Calculated minimum direct gap and ionisation energy of films with (100) faces

This table collects calculated minimum direct gap and ionisation energy for 11 films with (100) faces. The calculations were carried out in VASP 6.6.1 with HSE06. Prior to the calculations reported here, each structure was relaxed with PBE.

```
crystal         crystal structure                   film  minimum direct gap (eV)  ionisation energy (eV)
Al2O3(100)                   C2/m                 11.6 Å                      6.1                   8.223
SiO2(100)                P4_12_12                 10.2 Å                      3.8                   8.293
Si2GeN4(100)               P2_1/m                 13.5 Å                      2.8                   7.513
Al3SbAs2(100)               I-4m2                  4.2 Å                      2.2                   5.600
Al5AsP3N(100)                   –  8 Å, N at the surface                      2.2                   5.661
AlIn2AsP2(100)               Imm2                  8.3 Å                      2.2                   5.776
Li3PSe4(100)                I-42m                  8.9 Å                      2.2                   6.045
Si3GeSn2(100)                Imm2        4.2 Å, H-capped                      2.1                   5.253
Ga3Sb2P(100)                I-4m2                  4.2 Å                      1.3                   5.141
Mg6SiGe2(100)                Immm                  9.1 Å                      0.8                   4.064
YScN2(100)                      –  8 Å, Y at the surface                      0.8                   3.191
```

Although the ionisation energy of Al2O3(100) (8.223 eV) is very close to that of SiO2(100) (8.293 eV), the minimum direct gap is quite different: 6.1 eV against 3.8 eV. Broadly speaking, the ionisation energy and the minimum direct gap rise together, though there are some exceptions. One exception concerns SiO2(100) and Al2O3(100). The ionisation energy is higher for SiO2(100) (8.293 eV) than for Al2O3(100) (8.223 eV), while the minimum direct gap of SiO2(100), at 3.8 eV, is smaller than that of Al2O3(100), at 6.1 eV.